I calculated the density of states near the Fermi level and net spin moment per atom for 10 crystals that contain silicon with PBEsol, using GPAW, and put the results in the table below. The atomic positions and cells were relaxed with PBE first, and the calculations here were run on those structures. The mean atomic mass isn't a calculated result. It follows directly from the formula.

| crystal | structure | DOS within 0.2 eV of the Fermi level (states/eV per atom) | net moment per atom (μB) | mean atomic mass (u) |
|---|---|---|---|---|
| Mn2GaAg4Si | R-3m | 0.333 | 1.01 | 80 |
| VW3Si5 | Imm2 | 0.504 | 0.10 | 83 |
| VSiSnC | P3m1 | 0.540 | 0.78 | 52 |
| NbCrSiC | P4/mmm | 0.583 | 0.41 | 46 |
| CoRuSiGe | Pm | 0.606 | 0.13 | 65 |
| Mn3FeSi4 | R3 | 0.761 | 0.34 | 42 |
| Ti3Co3Si2Ge | P-62m | 0.764 | 0.00 | 50 |
| Mn2CoSi | F-43m | 0.765 | 0.75 | 49 |
| Co7SiGe | P3m1 | 1.213 | 0.98 | 57 |
| Ru4SiGe | P-6m2 | 1.419 | 0.18 | 84 |

There's no clear trend linking the net spin moment per atom to the density of states near the Fermi level among these crystals. Compare Ti3Co3Si2Ge (density of states near the Fermi level 0.764 states/eV per atom, net spin moment per atom 0.00 μB) with Mn2CoSi (density of states near the Fermi level 0.765 states/eV per atom, net spin moment per atom 0.75 μB): close in the first, clearly apart in the second. Split the table by whether the crystals contain manganese: the 3 that do average 0.70 μB in net spin moment per atom, the others 0.37 μB.